The table lists the density of states near the Fermi level and degree of spin polarisation near the Fermi level of 15 crystals of space group Fm-3m, calculated with PBEsol in the unnamed code. The calculations do not provide the mean atomic mass. It is obtained from the formula of each crystal.

| crystal | DOS within 0.2 eV of the Fermi level (states/eV per atom) | mean atomic mass (u) | degree of spin polarisation (%) |
|---|---|---|---|
| FeAu7 | 1.00 | 179.33 | 67.7 |
| AlRu3 | 0.96 | 82.55 | 3.3 |
| Fe3Sn | 0.85 | 71.56 | 33.0 |
| Ti3Sn | 1.02 | 65.58 | 28.5 |
| Ni7Pd | 1.60 | 64.66 | 79.5 |
| AlFeBi2O6 | 0.39 | 59.68 | 95.9 |
| Ba2AlOsO6 | 0.29 | 58.79 | 17.2 |
| Ba2TiRuO6 | 0.27 | 51.96 | 60.0 |
| Ba2RuBO6 | 0.43 | 48.25 | 12.2 |
| La2TiFeO6 | 0.26 | 47.75 | 92.5 |
| Nd2AlFeO6 | 1.80 | 46.73 | 49.1 |
| Sr2FeRuO6 | 0.46 | 42.81 | 30.0 |
| Sr2MnMoO6 | 0.26 | 42.21 | 57.3 |
| ZrCuF6 | 0.50 | 33.59 | 100.0 |
| Ca2ScRuO6 | 0.35 | 32.22 | 18.9 |

Across the table, the degree of spin polarisation near the Fermi level spans from 3.3 % for AlRu3 up to 100.0 % for ZrCuF6. We find no clear link between the mean atomic mass and the degree of spin polarisation near the Fermi level in this set.